**Calculated gap between filled and empty levels and maximum atomic spin moment of point defects in crystals that contain oxygen**

For each of 13 point defects in crystals that contain oxygen, the table lists the gap between filled and empty levels and maximum atomic spin moment. These are computed values, obtained with PBE0@PBE as implemented in GPAW. The calculations used structures that had first been relaxed with PBE.

```
crystal	crystal structure	defect	gap between filled and empty levels (eV)	max. spin moment of an atom (μB)
LuBO3	R-3c	Ge-doped, cell of 30 atoms	2.376	0.22
GeO2	P3_121	N-doped, cell of 27 atoms	3.903	0.31
ZnBeO2	I-42d	Au-doped, cell of 40 atoms	2.258	0.39
Na5AuSO2	P4/mmm	Pb-doped, cell of 36 atoms	1.744	0.11
Al2O3	R-3c	W-doped, cell of 40 atoms	4.073	2.06
MgGeO3	C2/c	25% Li	2.225	0.26
AlBi3O6	R3	Sn-doped, cell of 30 atoms	1.698	0.19
K2TaNbO6	Fm-3m	Ru-doped, cell of 40 atoms	2.684	1.77
CsAlO2	Fd-3m	Al interstitial, cell of 33 atoms	2.127	0.13
ZrHf2MoO8	Amm2	O vacancy (site 2 of 6), cell of 23 atoms	2.848	1.63
SnSiO4	P2	8.33% N	2.767	0.28
Na2CO3	C2/m	B-doped, cell of 48 atoms	1.797	0.17
MgGa2O4	spinel	Mg vacancy, cell of 27 atoms	1.889	0.29
```

On the whole, a larger gap between filled and empty levels goes together with a larger maximum atomic spin moment in this table. Compare Ge-doped LuBO3 with the Mg vacancy in MgGa2O4. The gap between filled and empty levels of Ge-doped LuBO3 is larger (2.376 eV against 1.889 eV), while its maximum atomic spin moment is smaller (0.22 μB against 0.29 μB), contrary to the tendency. The maximum atomic spin moment ranges from 0.11 μB for Pb-doped Na5AuSO2 to 2.06 μB for W-doped Al2O3.